A table of surface energy and net spin moment per atom for films with (001) faces

This table shows the surface energy and net spin moment per atom of 7 films with (001) faces. None of the values is measured: all were calculated in SIESTA with PBEsol.

| crystal | crystal structure | film | surface energy (J/m²) | net moment per atom (μB) |
|---|---|---|---|---|
| MnGa(001) | P2_13 | 9.4 Å | 1.6 | 1.314 |
| CoRh(001) | C2/m | 12.9 Å | 2.9 | 1.130 |
| MnSe2(001) | Pa-3 | 5.8 Å | 0.5 | 1.018 |
| MnSi(001) | P2_13 | 11.2 Å | 2.6 | 0.691 |
| CoCu2(001) | I4/mmm | 5.5 Å | 2.2 | 0.534 |
| Sr2CrO4(001) | I4/mmm | 6.4 Å | 0.7 | 0.282 |
| VO2(001) | P4_2/mnm | 4.2 Å | 1.8 | 0.111 |

The net spin moment per atom ranges from 0.111 μB for VO2(001) to 1.314 μB for MnGa(001). In this table the net spin moment per atom and the surface energy show no clear relation to each other. Among the crystals, 3 contain manganese. Their mean net spin moment per atom is 1.008 μB, against 0.514 μB for the other crystals.